## Computed density of states near the Fermi level, mean nearest-neighbour distance and work function of single layers

Listed here are 10 single layers with their density of states near the Fermi level, mean nearest-neighbour distance and work function. These are calculated values, obtained with PBE+rVV10L in VASP, not measurements.

```
crystal,DOS within 0.2 eV of the Fermi level (states/eV per atom),mean nearest-neighbour distance (Å),work function (eV)
TaS2,0.75,2.48,5.9
ZrTiMoS6,0.51,2.45,5.7
ZrTiWS6,0.57,2.45,5.5
ZrTiTaS6,0.43,2.47,5.4
ZrVSe4,0.49,2.57,5.4
TaSe2,0.81,2.61,5.4
TaSbSe4,0.18,2.63,5.2
Ta2SiS2,0.35,2.51,5.1
Ta2SiSe2,0.34,2.57,4.8
Ta2SiTe2,0.28,2.65,4.5
```

The work function and the density of states near the Fermi level tend to go together here. Where the work function is larger, the density of states near the Fermi level is mostly higher as well. One exception is ZrTiMoS6. Its work function is larger than that of TaSe2 (5.7 eV against 5.4 eV), yet its density of states near the Fermi level is lower (0.51 states/eV per atom against 0.81 states/eV per atom). TaSbSe4 and Ta2SiSe2 likewise go against the tendency. Of the two, TaSbSe4 has the larger work function (5.2 eV, compared with 4.8 eV for Ta2SiSe2), and still its density of states near the Fermi level of 0.18 states/eV per atom is lower than the 0.34 states/eV per atom of Ta2SiSe2. Of the crystals listed, TaSe2 has the highest density of states near the Fermi level, at 0.81 states/eV per atom, and TaSbSe4 has the lowest density of states near the Fermi level, at 0.18 states/eV per atom. For the 3 crystals that contain silicon, the mean density of states near the Fermi level comes to 0.32 states/eV per atom. The remaining crystals give a mean of 0.53 states/eV per atom.